We calculated the work function and density of states near the Fermi level for 6 films that contain magnesium, using HSE06 in the unnamed plane-wave code, and collected the results in the table that follows. Before any of this, the structures had been relaxed with a different method, PBEsol.

```
crystal                              film  work function (eV)  DOS within 0.2 eV of the Fermi level (states/eV per atom)
Mg3Al2B10(10-11)  11 Å, Al at the surface               4.336                                                       0.18
Mg3Au2B10(10-11)  11 Å, Au at the surface               4.413                                                       0.11
MgTi3Pd2(101)     12 Å, Mg at the surface               3.283                                                       0.61
MgB2(10-11)       11 Å, Mg at the surface               3.402                                                       0.19
MgHf2In4(100)     10 Å, Mg at the surface               3.621                                                       0.72
Mg3Sc2B10(10-11)  11 Å, Sc at the surface               3.743                                                       0.15
```

If you sort by work function, the densities of states near the Fermi level tend to drop as you go, so a larger work function mostly goes with a lower density of states near the Fermi level. Compare Mg3Al2B10(10-11) with Mg3Sc2B10(10-11). The work function is larger for Mg3Al2B10(10-11) (4.336 eV against 3.743 eV), but the density of states near the Fermi level of Mg3Al2B10(10-11) is higher (0.18 states/eV per atom against 0.15 states/eV per atom). Mg3Au2B10(10-11) comes out with the largest work function in the table, 4.413 eV, while MgTi3Pd2(101) has the smallest, 3.283 eV.